### Computed distance to the site's neighbours, maximum gap near the Fermi level and change in volume per atom for hafnium-doped crystals

Each row of the table is one of 9 hafnium-doped crystals. The columns give the distance to the site's neighbours, maximum gap near the Fermi level and change in volume per atom. These are results of PBE calculations in VASP 6.6.1.

| crystal | crystal structure | defect | mean distance to neighbours (Å) | max. gap near the Fermi level (eV) | change in volume (%) |
|---|---|---|---|---|---|
| TiGe2SnO6 | R3m | Hf-doped, cell of 40 atoms | 2.09 | 1.53 | 1.862 |
| Ba2ScNbO6 | Fm-3m | Hf-doped, cell of 40 atoms | 2.08 | 2.72 | 1.187 |
| BaTiO3 | R3m | Hf-doped, cell of 35 atoms | 2.05 | 2.53 | 1.144 |
| LiNbO3 | R3c | Hf-doped, cell of 40 atoms | 2.04 | 3.44 | 0.999 |
| LaLuTa2O8 | C2 | Hf-doped, cell of 24 atoms | 2.02 | 3.97 | 0.610 |
| ScAlGa2N4 | P3m1 | Hf-doped, cell of 32 atoms | 2.05 | 2.25 | 0.569 |
| ZrTiO4 | I-4m2 | Hf-doped, cell of 30 atoms | 2.07 | 2.20 | -0.303 |
| NbVO5 | Cm | Hf-doped, cell of 28 atoms | 2.02 | 1.58 | -0.328 |
| ZrTiSn2O6 | R3m | Hf-doped, cell of 40 atoms | 2.00 | 2.11 | -0.421 |

The largest maximum gap near the Fermi level in the table belongs to Hf-doped LaLuTa2O8, at 3.97 eV. The smallest belongs to Hf-doped TiGe2SnO6, at 1.53 eV. Sort the crystals by change in volume per atom. The maximum gap near the Fermi level then follows no clear trend. Averaged over the 4 crystals that contain titanium, the maximum gap near the Fermi level is 2.09 eV. Averaged over the others, it is 2.79 eV.